# A table of computed outward shift of the neighbours and defect formation energy for point defects in crystals that contain ruthenium

We calculated the outward shift of the neighbours and defect formation energy of 8 point defects in crystals that contain ruthenium with r2SCAN. The runs were done in VASP. The table below collects the results.

```
crystal  crystal structure                               defect  mean outward shift of neighbours (Å)  defect formation energy (eV)
PtRu2                  R32  Ru-on-Pt antisite, cell of 24 atoms                                -0.026                        -0.453
Al4CuRu               I422  Ru-on-Cu antisite, cell of 24 atoms                                 0.004                        -0.336
TaCo2Ru             P4/mmm         Co vacancy, cell of 31 atoms                                -0.009                         2.060
NbAlRu2            Heusler  Nb-on-Al antisite, cell of 32 atoms                                 0.008                         2.284
Ru                     fcc         Ru vacancy, cell of 26 atoms                                 0.031                         2.519
RuP2                  Pnnm   Ru-on-P antisite, cell of 24 atoms                                 0.083                         3.015
TiRu             CsCl type  Ti-on-Ru antisite, cell of 32 atoms                                 0.034                         3.917
RuGe             CsCl type  Ge-on-Ru antisite, cell of 32 atoms                                 0.075                         4.120
```

Among these crystals, the defect formation energy is highest for the Ge-on-Ru antisite in RuGe (4.120 eV). It is lowest for the Ru-on-Pt antisite in PtRu2 (-0.453 eV). A larger outward shift of the neighbours usually goes with a higher defect formation energy in this set. The Ru-on-Cu antisite in Al4CuRu and the Co vacancy in TaCo2Ru run against this trend. The Ru-on-Cu antisite in Al4CuRu has the larger outward shift of the neighbours (0.004 Å against -0.009 Å). Yet its defect formation energy is lower (-0.336 eV against 2.060 eV).

We consider neutral defects only. Their energies assume exchange of atoms with the pure elements.